For 10 films that contain platinum, the table gives the surface energy, mean nearest-neighbour distance and density of states near the Fermi level as calculated with PBEsol in GPAW.

```
crystal          crystal structure    film  surface energy (J/m²)  mean nearest-neighbour distance (Å)  DOS within 0.2 eV of the Fermi level (states/eV per atom)
GaCuPtAs(11-20)               P3m1   5.7 Å                    1.1                               2.4293                                                       0.32
Pt2SiGe(110)                  P4mm   4.9 Å                    0.8                               2.4550                                                       0.18
Pd5PtGe3(010)                 Amm2   5.8 Å                    1.6                               2.4708                                                       0.32
TiPtGe2(010)                Pmc2_1   6.4 Å                    1.5                               2.5004                                                       0.70
Sc2Pt3Si2(010)                Pbam  13.0 Å                    2.0                               2.5265                                                       0.39
CoPt(001)                     Pmma  18.2 Å                    2.1                               2.5732                                                       1.11
PtTe2(11-20)             CdI2 type   8.1 Å                    0.9                               2.6055                                                       0.64
PtRh(110)                   P4/mmm   3.8 Å                    2.5                               2.6243                                                       1.80
SrPtGe3(100)                  I4mm   9.0 Å                    0.9                               2.6303                                                       0.37
PtRu(110)                   P4/mmm   9.5 Å                    2.8                               2.6369                                                       1.40
```

Crystals with a higher surface energy tend to have a higher density of states near the Fermi level as well, although the trend is not strict. Pd5PtGe3(010) departs from this trend: its surface energy is higher than that of PtTe2(11-20) (1.6 J/m² against 0.9 J/m²), yet its density of states near the Fermi level is lower (0.32 states/eV per atom against 0.64 states/eV per atom). Averaged over the 4 crystals that contain germanium, the density of states near the Fermi level is 0.39 states/eV per atom, compared with 0.94 states/eV per atom for the rest. The highest density of states near the Fermi level belongs to PtRh(110), with 1.80 states/eV per atom. At the other end, the density of states near the Fermi level of Pt2SiGe(110) is lowest, with 0.18 states/eV per atom.